The calculations covered 6 crystals with the fluorite structure that contain silicon. They were done in VASP with r2SCAN. The table records the maximum zone-centre phonon frequency without LO shift, minimum optical phonon frequency, density and mean nearest-neighbour distance for each.

| crystal | max. phonon at Γ, no LO shift (cm⁻¹) | min. optical phonon at Γ (cm⁻¹) | density (g/cm³) | mean nearest-neighbour distance (Å) |
|---|---|---|---|---|
| IrSi2 | 313.57 | 271.2 | 9.0 | 2.459 |
| CoSi2 | 350.57 | 339.3 | 5.1 | 2.301 |
| RuSi2 | 266.27 | 259.7 | 5.8 | 2.440 |
| NiSi2 | 333.00 | 319.0 | 4.9 | 2.330 |
| PtSi2 | 302.13 | 256.8 | 8.7 | 2.496 |
| PdSi2 | 263.63 | 248.2 | 5.6 | 2.499 |

We saw a tendency in the table. Where the minimum optical phonon frequency was higher, the mean nearest-neighbour distance was mostly smaller. The tendency failed for IrSi2 and RuSi2. IrSi2 had a higher minimum optical phonon frequency (271.2 cm⁻¹ against 259.7 cm⁻¹). But its mean nearest-neighbour distance of 2.459 Å was larger than the 2.440 Å of RuSi2. PdSi2 had the largest mean nearest-neighbour distance in the table, 2.499 Å. CoSi2 had the smallest, 2.301 Å.